For this table we took 9 crystals of space group I-42d that contain selenium and ran MACE-MPA-0 calculations in MACE 0.3.16 to get their mean nearest-neighbour distance, density and lattice parameter c. Unlike the other columns, the mean atomic mass needed no calculation, since the formula fixed it.

```
crystal  mean nearest-neighbour distance (Å)  mean atomic mass (u)  density (g/cm³)  c (Å)
LiAlSe2                               2.4573                    48              3.4  10.91
GaCuSe2                               2.4425                    73              5.3  11.30
NaGaSe2                               2.5595                    63              3.8   9.70
ZrSe2                                 2.5516                    83              3.8  11.05
HfSe2                                 2.5238                   112              5.5  10.98
MgCdSe2                               2.6235                    74              4.3  12.19
Mg2TeSe                               2.6572                    64              3.5  12.40
AlAgSe2                               2.4922                    73              4.8  10.93
KInSe2                                2.7897                    78              3.8   9.57
```

Looking down the lattice parameter c column, Mg2TeSe came out on top with 12.40 Å, while KInSe2 was at the other end with 9.57 Å. Between density and lattice parameter c we found no clear relation in this table.